Table of band gap and bulk modulus for crystals of space group Pmm2

The band gap and bulk modulus of 6 crystals of space group Pmm2 follow. They were calculated with VASP, using PBE. The mean atomic mass is taken directly from the formula.

| crystal | mean atomic mass (u) | band gap (eV) | bulk modulus (GPa) |
|---|---|---|---|
| Ga3InSb4 | 101 | 0.0 | 42.49 |
| GaTlAsP | 95 | 0.0 | 52.89 |
| Al3InSb2P2 | 63 | 0.4 | 58.40 |
| LiTi2BiO6 | 41 | 2.7 | 65.33 |
| Al3AsP2 | 36 | 1.3 | 77.37 |
| AlNi2Sb | 67 | 0.0 | 118.28 |

For the 3 crystals that contain antimony, the band gap averages 0.1 eV. The remaining crystals average 1.3 eV. As a rule, the mean atomic mass is lower where the band gap is larger. The rule is not strict. Compare LiTi2BiO6 and Al3AsP2. The band gap of LiTi2BiO6 is larger: 2.7 eV against 1.3 eV. But its mean atomic mass is higher: 41 u against 36 u.